For 9 sheets that contain sulfur, the minimum direct gap, electron affinity and ionisation energy were calculated with HSE06+D3(BJ) using VASP and are given below. Before the present calculations, all structures had been relaxed using PBE+D3(BJ).

```
crystal                    form  minimum direct gap (eV)  electron affinity (eV)  ionisation energy (eV)
BiSbS3                 2 layers                    1.068                     5.0                    6.07
Al2SeS             single layer                    3.524                     3.7                    6.61
Bi2S3     turned 180°, S over S                    1.673                     5.1                    6.69
GaS                single layer                    3.716                     3.5                    6.86
InS                    2 layers                    2.307                     4.3                    6.57
Bi2Se2S    parallel, Se over Bi                    1.107                     4.9                    6.00
Sb4Se3S3               2 layers                    1.656                     4.0                    5.48
SnS2               single layer                    2.724                     4.9                    7.35
SnSeS                  2 layers                    1.687                     5.1                    6.57
```

Values of minimum direct gap extend from 1.068 eV, calculated for BiSbS3, up to 3.716 eV, calculated for GaS. Crystals with a higher ionisation energy tend to have a larger minimum direct gap as well. One departure is seen for BiSbS3, whose ionisation energy of 6.07 eV is higher than the 5.48 eV of Sb4Se3S3, while its minimum direct gap of 1.068 eV is smaller than the 1.656 eV of Sb4Se3S3. Nearly equal ionisation energy (6.61 eV for Al2SeS, 6.57 eV for InS) does not imply similar minimum direct gap here, as the values of 3.524 eV and 2.307 eV show. The 3 crystals that contain bismuth have a mean minimum direct gap of 1.283 eV, against 2.602 eV for the remaining ones.